## Minimum optical phonon frequency, mean nearest-neighbour distance and shear modulus of crystals that contain strontium

For 10 crystals that contain strontium, the minimum optical phonon frequency, mean nearest-neighbour distance and shear modulus given here were calculated with SevenNet-l3i5, using SevenNet.

| crystal | min. optical phonon at Γ (cm⁻¹) | mean nearest-neighbour distance (Å) | shear modulus (GPa) |
|---|---|---|---|
| SrCa2N2 (P-3m1) | 96 | 2.491 | 26.91 |
| SrHfCu10 (P6/mmm) | 44 | 2.549 | 36.15 |
| Sr2ScTaO6 (Amm2) | 56 | 2.128 | 67.15 |
| BaSrIr2O6 (P4/mmm) | −111 | 2.174 | 50.44 |
| Sr5AlHg4 (P4/mmm) | 23 | 3.466 | 14.23 |
| SrCa2F6 (P-3m1) | 90 | 2.387 | 33.44 |
| Sr2HfMoN4 (C2/m) | −165 | 2.300 | 77.69 |
| Sr2SbCl (P4/mmm) | 17 | 3.038 | 10.81 |
| SrCd2F6 (P-3m1) | 66 | 2.376 | 26.49 |
| BaSrZr2O6 (Fm-3m) | −136 | 2.288 | 87.58 |

The shear modulus is highest for BaSrZr2O6 and lowest for Sr2SbCl, with values of 87.58 GPa and 10.81 GPa. As a rule, though with some exceptions, the crystals with the higher shear moduli have the smaller mean nearest-neighbour distances. For SrHfCu10 (shear modulus 36.15 GPa, mean nearest-neighbour distance 2.549 Å) and SrCd2F6 (shear modulus 26.49 GPa, mean nearest-neighbour distance 2.376 Å), the tendency fails: the higher shear modulus belongs to SrHfCu10, yet its mean nearest-neighbour distance is larger.

In the table of phonon frequencies, a negative value stands for an imaginary frequency. It indicates that the structure is not stable in this form.